Mean nearest-neighbour distance, density and band gap across crystals that contain aluminium

For 15 crystals that contain aluminium, mean nearest-neighbour distance, density and band gap were calculated with LDA, using CP2K 2026.2. The results are tabulated below.

```
crystal        structure  mean nearest-neighbour distance (Å)  density (g/cm³)  band gap (eV)
Al2GaPN2            P3m1                                 1.98             3.79          0.000
LaAl2BiO6          I-42m                                 2.00             7.85          2.308
AlCuSe2            I-42d                                 2.38             4.94          0.994
Sc8AlInN10          P2/m                                 2.18             4.94          0.252
AlTlS2          P6_3/mmc                                 2.59             6.23          0.000
Al5Ga3In2Sb10         Pm                                 2.64             5.09          0.236
Al4GeSb2Te         I-42m                                 2.52             4.22          0.968
AlGaInN3            P2_1                                 1.93             5.85          1.814
ScAl2GaO6             R3                                 1.88             4.71          4.557
AlAg               P-6m2                                 2.75             7.01          0.000
Y4Al4SiGe3          Amm2                                 2.72             5.15          0.000
ScAlGaInAs4           Pm                                 2.49             4.67          0.607
Al3Ga3Sb2N4         P3m1                                 2.12             5.46          0.000
AlGaIn2O6             R3                                 1.96             6.57          2.090
AlIn3P4             P3m1                                 2.46             4.35          0.987
```

Density ranges from 3.79 g/cm³ for Al2GaPN2 to 7.85 g/cm³ for LaAl2BiO6. The table gives no clear connection between mean nearest-neighbour distance and density. Similar mean nearest-neighbour distance does not mean similar density. Al2GaPN2: 1.98 Å, 3.79 g/cm³. AlGaIn2O6: 1.96 Å, 6.57 g/cm³. The 3 crystals that contain oxygen have a mean density of 6.38 g/cm³. The others average 5.14 g/cm³.